### Films with (100) faces that contain sulfur: electron affinity, surface energy, ionisation energy and band gap

The following data cover 9 films with (100) faces that contain sulfur. Their electron affinity, surface energy, ionisation energy and band gap were calculated with PBEsol, using VASP.

```
crystal         crystal structure    film  electron affinity (eV)  surface energy (J/m²)  ionisation energy (eV)  band gap (eV)
Al2In2S5O(100)                 C2  13.6 Å                   4.739                   0.54                     5.7          0.941
TiCdCu2S4(100)              I-42m   5.4 Å                   4.680                   0.73                     6.0          1.316
CdHgS2(100)                Pmn2_1   6.2 Å                   4.275                   0.32                     5.9          1.661
BaZrS3(100)                  Pnma   3.5 Å                   4.134                   0.91                     4.8          0.657
LiGaS2(100)                Pna2_1   6.5 Å                   3.518                   0.51                     6.0          2.473
CuBiS2(100)                  Pnma   6.2 Å                   3.509                   0.25                     4.2          0.722
Zn2CdSeS2(100)               Imm2   3.9 Å                   3.486                   0.35                     5.8          2.323
Zn5Se4S(100)                I-4m2   4.0 Å                   3.345                   0.35                     5.8          2.425
KCu3S2(100)                  C2/m  19.8 Å                   3.139                   0.53                     3.5          0.321
```

- At 2.473 eV, the band gap of LiGaS2(100) is the largest in the table. The band gap of KCu3S2(100), at 0.321 eV, is the smallest.
- The band gaps and ionisation energies broadly rise together: crystals with a larger band gap mostly show a higher ionisation energy.
- One departure from the tendency involves Zn5Se4S(100) and TiCdCu2S4(100). Although Zn5Se4S(100) has the larger band gap of the two, at 2.425 eV against 1.316 eV, its ionisation energy of 5.8 eV is lower than the 6.0 eV of TiCdCu2S4(100).
- For the 3 crystals that contain copper, the band gap averages 0.786 eV. The remaining entries average 1.747 eV.